Minimum optical phonon frequency, shear modulus and longitudinal speed of sound of crystals that contain titanium

For 14 crystals that contain titanium we have calculated the minimum optical phonon frequency, shear modulus and longitudinal speed of sound with SevenNet-0, using SevenNet 0.13.0, and the results are collected in the following table.

| crystal | structure | min. optical phonon at Γ (cm⁻¹) | shear modulus (GPa) | longitudinal speed of sound (km/s) |
|---|---|---|---|---|
| Ba3Ti2SnO9 | P-3m1 | −106.5 | 93.85 | 6.7 |
| Sr3TiRu2O9 | Cmmm | −55.4 | 63.33 | 6.5 |
| HfTiW2Si4 | Pmm2 | 28.2 | 47.54 | 5.2 |
| Ti2Pt2SiGe | Pmn2_1 | 36.3 | 20.49 | 4.2 |
| Ti3Pb2S2 | R-3m | 60.4 | 28.37 | 3.9 |
| TiTaNbCo9 | Amm2 | 71.6 | 58.79 | 5.3 |
| TiNbSi4 | P2_1/m | 76.0 | 43.86 | 6.6 |
| Ti2INF2 | Pmmm | 76.1 | 49.23 | 5.9 |
| Ti2CuMo9 | C2/m | 76.3 | 32.41 | 5.3 |
| TiNb2C3 | P-3m1 | 99.2 | 131.34 | 8.2 |
| TiTaMo | I4mm | 105.9 | 31.63 | 4.7 |
| HfTi2N3 | I4/mmm | 106.2 | 122.85 | 7.3 |
| TiTaCo6 | P4/mmm | 107.3 | 59.64 | 5.2 |
| Li7TiO6 | R3 | 125.9 | 37.35 | 7.2 |

The minimum optical phonon frequency spans a range from −106.5 cm⁻¹ for Ba3Ti2SnO9 up to 125.9 cm⁻¹ for Li7TiO6. Between the longitudinal speed of sound and the minimum optical phonon frequency no clear relation can be seen in this table. In longitudinal speed of sound, Sr3TiRu2O9 and TiNbSi4 are almost alike, at 6.5 km/s and 6.6 km/s. In minimum optical phonon frequency they are not: Sr3TiRu2O9 has −55.4 cm⁻¹, TiNbSi4 has 76.0 cm⁻¹. Taking the 3 crystals that contain oxygen on their own, we find a mean minimum optical phonon frequency of −12.0 cm⁻¹. For the remaining crystals the mean is 76.7 cm⁻¹. In the table, a negative frequency denotes an imaginary one. Its presence tells us that the structure is not stable in the form considered here.